## Calculated maximum zone-centre phonon frequency without LO shift and longitudinal speed of sound of crystals of space group Cm

For 9 crystals of space group Cm, the maximum zone-centre phonon frequency without LO shift and longitudinal speed of sound were calculated with MACE-MPA-0 using MACE 0.3.16, and the results are collected in the following table.

| crystal | max. phonon at Γ, no LO shift (cm⁻¹) | longitudinal speed of sound (km/s) |
|---|---|---|
| Zr3GeSn2 | 220.51 | 4.437 |
| AlGaBi2 | 245.72 | 3.225 |
| Ge3Pb | 251.79 | 3.312 |
| Zn2CdHgS4 | 301.93 | 4.087 |
| GaIn4Sb4P | 308.87 | 3.641 |
| AlGa4SbAs4 | 329.32 | 4.538 |
| Al3In2SbAs4 | 333.34 | 4.496 |
| Al4In2As5P | 398.47 | 5.170 |
| TiTa5N3 | 572.16 | 5.625 |

On the whole, the longitudinal speed of sound follows the maximum zone-centre phonon frequency without LO shift, with crystals of higher maximum zone-centre phonon frequency without LO shift mostly showing a higher longitudinal speed of sound. Comparing Ge3Pb with Zr3GeSn2 shows a departure from the tendency: Ge3Pb has the higher maximum zone-centre phonon frequency without LO shift (251.79 cm⁻¹ versus 220.51 cm⁻¹) but the lower longitudinal speed of sound (3.312 km/s versus 4.437 km/s). The 3 crystals that contain gallium have a mean longitudinal speed of sound of 3.801 km/s, while the mean for the remaining crystals is 4.521 km/s.